Band gap and effective electron mass of crystals that contain oxygen

The following table summarizes the band gap and effective electron mass of 10 crystals that contain oxygen, as calculated with PySCF 2.15.1 at the LDA level. The atomic positions and cell parameters had been optimized with PBEsol before these calculations were performed. Unlike the other columns, the mean atomic mass is determined by the composition alone and was not calculated.

```
crystal,band gap (eV),electron mass (mₑ),mean atomic mass (u)
K3AuO (Pm-3m),0.39,0.31,66
LaTaO4 (P-4m2),2.23,0.79,64
BaSrZrSnO6 (Pmmm),3.26,0.39,53
LaScO3 (P3m1),3.46,0.95,46
K3BrO (Pm-3m),0.73,0.32,43
ZnO (rock salt),0.80,0.19,41
ZrGeO4 (Cmmm),1.16,0.36,38
Ti2N2O (Cmc2_1),2.00,0.90,28
TiSiO4 (Cmmm),0.92,0.80,23
SiO2 (P4_12_12),6.00,3.55,20
```

The largest band gap in the table is found for SiO2 (6.00 eV), and the smallest for K3AuO (0.39 eV). On the whole, crystals with a larger band gap are found to have a larger effective electron mass. An exception is found for BaSrZrSnO6 and Ti2N2O. The band gap of BaSrZrSnO6 is larger (3.26 eV against 2.00 eV), yet its effective electron mass is smaller (0.39 mₑ against 0.90 mₑ).